### Calculated band gaps of crystals that contain iodine

For 8 crystals that contain iodine, the table gives band gaps. The values come from PBEsol calculations run in GPAW 26.7.0. The structures used here had earlier been relaxed with PBE. The column of mean atomic mass is taken from the formulas alone.

| crystal | mean atomic mass (u) | band gap (eV) |
|---|---|---|
| Ni2PI (Cm) | 68.8 | 0.00 |
| Ba3As4P2I4 (P3m1) | 98.6 | 0.00 |
| NaHg2SI (P4/mmm) | 116.6 | 0.00 |
| Cs2AlAuI6 (P4/mmm) | 125.1 | 0.00 |
| CuAuHgI4 (P222) | 138.4 | 0.39 |
| TlAgI2 (P4/mmm) | 141.5 | 0.77 |
| CsAu2I3 (Cmcm) | 151.3 | 1.41 |
| CsI3 (Pnma) | 128.4 | 1.75 |

The mean band gap is 1.05 eV among the 3 crystals that contain caesium and 0.23 eV among the others. As a rule, the entries with a larger band gap are also those with a higher mean atomic mass. Compare CsI3 with TlAgI2. CsI3 has the larger band gap, 1.75 eV against 0.77 eV, and still its mean atomic mass of 128.4 u is lower than the 141.5 u of TlAgI2.